Below are the lattice parameter a and elastic constant C33 for 6 crystals of space group P-4m2 that contain silver. I obtained every value from PET-OMAD-S calculations run in UPET.

```
crystal	a (Å)	C33 (GPa)
NaAgHgTe2	4.650	55
In3AgAs2Se2	4.279	67
Na2InAgP2	4.198	69
La2ZnAgSb4	4.432	77
YTaGa3Ag3	4.206	141
Al4Cu11Ag	3.657	162
```

I find the largest lattice parameter a for NaAgHgTe2, at 4.650 Å, and the smallest lattice parameter a for Al4Cu11Ag, at 3.657 Å. As far as I can see, the lattice parameter a tends to run against the elastic constant C33: where the elastic constant C33 is higher, the lattice parameter a is usually smaller. The trend fails for La2ZnAgSb4 and In3AgAs2Se2. La2ZnAgSb4 leads in elastic constant C33, 77 GPa to 67 GPa, and yet its lattice parameter a of 4.432 Å is larger than the 4.279 Å of In3AgAs2Se2.